### Calculated mean nearest-neighbour distance, ionisation energy and minimum direct gap for films with (110) faces

The table below lists the mean nearest-neighbour distance, ionisation energy and minimum direct gap of 11 films with (110) faces. All values were calculated with PBEsol in GPAW.

| crystal | crystal structure | film | mean nearest-neighbour distance (Å) | ionisation energy (eV) | minimum direct gap (eV) |
|---|---|---|---|---|---|
| BaTe(110) | – | 10 Å, Ba at the surface | 3.36 | 4.052 | 1.711 |
| MgTe2(110) | Pa-3 | 9.9 Å | 2.80 | 4.937 | 1.005 |
| HgTe(110) | zinc blende | 13.8 Å | 2.77 | 4.842 | 0.320 |
| GaSb(110) | zinc blende | 8.6 Å | 2.64 | 4.562 | 0.998 |
| In3As2P(110) | C222_1 | 17.1 Å | 2.59 | 4.885 | 0.825 |
| NaLiCl2(110) | P4/mmm | 5.4 Å | 2.54 | 6.946 | 5.417 |
| Na3Li3I2Cl4(110) | P2/m | 3.5 Å | 2.44 | 6.253 | 3.798 |
| Li2S(110) | antifluorite | 6.1 Å | 2.41 | 5.322 | 3.260 |
| GaP(110) | zinc blende | 9.7 Å | 2.36 | 5.357 | 1.611 |
| ZrO2(110) | I4_1/amd | 5.6 Å | 1.95 | 6.698 | 3.924 |
| GeO2(110) | I-42d | 9.0 Å | 1.74 | 8.136 | 2.154 |

When the crystals were compared, those with a larger mean nearest-neighbour distance mostly had a lower ionisation energy. NaLiCl2(110) and GaP(110) went against this. With 2.54 Å, NaLiCl2(110) had a larger mean nearest-neighbour distance than GaP(110), which had 2.36 Å. Even so, the ionisation energy of NaLiCl2(110), 6.946 eV, was higher than that of GaP(110), 5.357 eV.